The following values of distance to the site's neighbours and change in volume per atom were computed for 17 point defects in crystals that contain titanium. All calculations were performed with EAM in LAMMPS.

| crystal | crystal structure | defect | mean distance to neighbours (Å) | change in volume (%) |
|---|---|---|---|---|
| TiTaAl6 | P4/mmm | Pb-doped, cell of 32 atoms | 3.115 | 7.14 |
| Mg7Ti | P-6m2 | Ag-doped, cell of 24 atoms | 3.086 | -1.24 |
| TiMo3 | Pm-3n | W-doped, cell of 32 atoms | 2.950 | 0.07 |
| Ti | fcc | Ta-doped, cell of 27 atoms | 2.927 | -0.12 |
| TiAu4 | I4/m | Ag-doped, cell of 30 atoms | 2.919 | -0.15 |
| Ti2Pd3 | Cmcm | 16.7% Ag | 2.879 | 1.42 |
| TiCu4W | F-43m | 25% Ta | 2.863 | 0.18 |
| TiTaNi4 | F-43m | Zr-doped, cell of 24 atoms | 2.840 | 0.68 |
| Ti3Cu | Cu3Au type | W-doped, cell of 32 atoms | 2.833 | -0.18 |
| TiPt3 | P6_3/mmc | Au-doped, cell of 32 atoms | 2.821 | 0.47 |
| TiPt8 | I4/mmm | 4.17% Au | 2.796 | 0.48 |
| TiW7 | Cmmm | 14.3% Ta | 2.779 | 1.47 |
| Ti2PdPt9 | P4/mmm | Ni-doped, cell of 24 atoms | 2.750 | -1.28 |
| TiNi | P2_1/m | 12.5% Ag, −1.5% biaxial strain in the (010) plane | 2.743 | 2.60 |
| TiMo7 | Cmmm | Ta-doped, cell of 32 atoms | 2.735 | 0.04 |
| Ti3Ni4 | R-3 | 12.5% Pt | 2.683 | 1.17 |
| TiFe2 | P6_3/mmc | 12.5% Mo | 2.503 | 3.57 |

When the change in volume per atom is compared with the distance to the site's neighbours, no consistent pattern is found for these crystals. At one end of the range lies Pb-doped TiTaAl6, whose change in volume per atom of 7.14 % is the largest in the table. At the other end lies Ni-doped Ti2PdPt9, with -1.28 %.